This brief covers 10 crystals of three elements. Their mean nearest-neighbour distance, minimum optical phonon frequency and density were calculated with GAM, run in VASP.

```
crystal            mean nearest-neighbour distance (Å)  min. optical phonon at Γ (cm⁻¹)  density (g/cm³)
NiPt2Sn (P4/mmm)                                  2.80                              106             15.1
IrGeP (Pmn2_1)                                    2.34                              112             10.2
AlWO4 (C2/m)                                      1.92                              141              7.5
ZnSnO3 (I4/mcm)                                   2.09                             -296              6.2
SrRhAs (P6_3/mmc)                                 2.76                               52              6.1
AgPN2 (I-42d)                                     1.86                               91              6.0
AlAgO2 (P6_3/mmc)                                 2.00                               48              5.9
CuPN2 (I-42d)                                     1.78                               95              5.1
SrRu2O6 (P-31m)                                   2.02                              115              5.0
NaPN2 (I-42d)                                     1.84                              141              3.1
```

Sorting by minimum optical phonon frequency does not bring the mean nearest-neighbour distance into any clear order.

The table gives phonon frequencies. Imaginary frequencies appear as negative values and show that the structure is not stable in this form.